Young's modulus and formation energy of crystals that contain zirconium

Logged here are 12 crystals that contain zirconium with their Young's modulus and formation energy, computed at the PET-MAD-S 1.6 level using UPET.

| crystal | Young's modulus (GPa) | formation energy (eV/atom) |
|---|---|---|
| ZrHfN2 (P3m1) | 412.79 | -1.95 |
| ZrTi4N5 (Immm) | 368.96 | -1.95 |
| Zr3Hf3CN5 (Cm) | 396.54 | -1.79 |
| ZrTi2Nb2N5 (R3m) | 268.83 | -1.62 |
| ZrHfTi2N2 (Pm) | 277.71 | -1.40 |
| ZrAlPd (Imma) | 210.03 | -0.78 |
| ZrC (zinc blende) | 134.30 | -0.43 |
| Sc2Zr2Al3 (P6/mmm) | 136.15 | -0.43 |
| ZrPd3Si3Ge (Pm) | 106.12 | -0.42 |
| ZrAuPb2 (P4/nmm) | 48.33 | -0.19 |
| ZrVRu (P-62m) | 83.31 | -0.17 |
| ZrAl4Cu (Cmme) | 52.25 | -0.06 |

Young's modulus runs from 48.33 GPa for ZrAuPb2 up to 412.79 GPa for ZrHfN2. On the whole, crystals with a higher Young's modulus have a lower formation energy. The tendency is not without exceptions.

Zr3Hf3CN5 goes against this: its Young's modulus is higher than that of ZrTi4N5 (396.54 GPa against 368.96 GPa), yet its formation energy is higher (-1.79 eV/atom against -1.95 eV/atom). Taking only the 5 crystals that contain nitrogen gives a mean Young's modulus of 344.97 GPa. The rest of the table gives 110.07 GPa.